**Calculated densities of states near the Fermi level of crystals that contain germanium**

This table gives calculated densities of states near the Fermi level for 7 crystals that contain germanium. The method is PBE, and the program is FLEUR MaX-R8.1. All calculations start from structures that had been relaxed with PBEsol. No calculation enters the mean atomic mass, which is fixed by the formula of each crystal.

| crystal | structure | DOS within 0.2 eV of the Fermi level (states/eV per atom) | mean atomic mass (u) |
|---|---|---|---|
| Pt2SiGe | P2_1 | 0.31 | 122.72 |
| ZrTaGe2 | Pmm2 | 0.47 | 104.36 |
| WGe | Pmma | 0.93 | 128.24 |
| Ge5Sn | R32 | 0.47 | 80.31 |
| Au2Ge | P6_3/mmc | 0.28 | 155.52 |
| CaGe2 | P6_3mc | 0.11 | 61.78 |
| ZrWGe | Ima2 | 0.54 | 115.90 |

WGe has the highest density of states near the Fermi level in the table, 0.93 states/eV per atom, and CaGe2 has the lowest, at 0.11 states/eV per atom. In this table, the density of states near the Fermi level and the mean atomic mass show no clear relation.